Lattice parameter a and minimum optical phonon frequency of crystals of space group P4mm

For 7 crystals of space group P4mm, the lattice parameter a and minimum optical phonon frequency were computed at the SevenNet-0+D3(BJ) level with SevenNet 0.13.0. The table gives the results. No calculation was needed for the mean atomic mass, which follows from the formula.

```
crystal	mean atomic mass (u)	a (Å)	min. optical phonon at Γ (cm⁻¹)
ZnCdSn2O4	59.9	3.973	-161.1
SrCa2SnF8	36.5	4.413	-115.1
PrBiSe2Cl2	96.5	4.380	-57.2
BaZrI2O2	85.7	3.887	43.6
SrZrI2O2	77.4	3.845	55.1
CaZrI2O2	69.5	3.794	60.1
MgPbO2	65.9	3.969	155.3
```

At the top of the lattice parameter a range stands SrCa2SnF8 with 4.413 Å. At the bottom stands CaZrI2O2 with 3.794 Å. The minimum optical phonon frequency and the lattice parameter a tend to move in opposite directions. Where the minimum optical phonon frequency is higher, the lattice parameter a is mostly smaller. Compare MgPbO2 and SrZrI2O2: the minimum optical phonon frequency is 155.3 cm⁻¹ for MgPbO2 and 55.1 cm⁻¹ for SrZrI2O2, while the lattice parameter a is 3.969 Å and 3.845 Å. Against the tendency, the lattice parameter a of MgPbO2 is larger. Crystals that contain zirconium (3 in the table) reach a mean lattice parameter a of 3.842 Å, compared with 4.184 Å for the rest. Negative entries in the phonon table stand for imaginary frequencies. Where they appear, the structure is not stable in this form. It remains open from these calculations whether all of the crystals can be made, since some exist only on paper.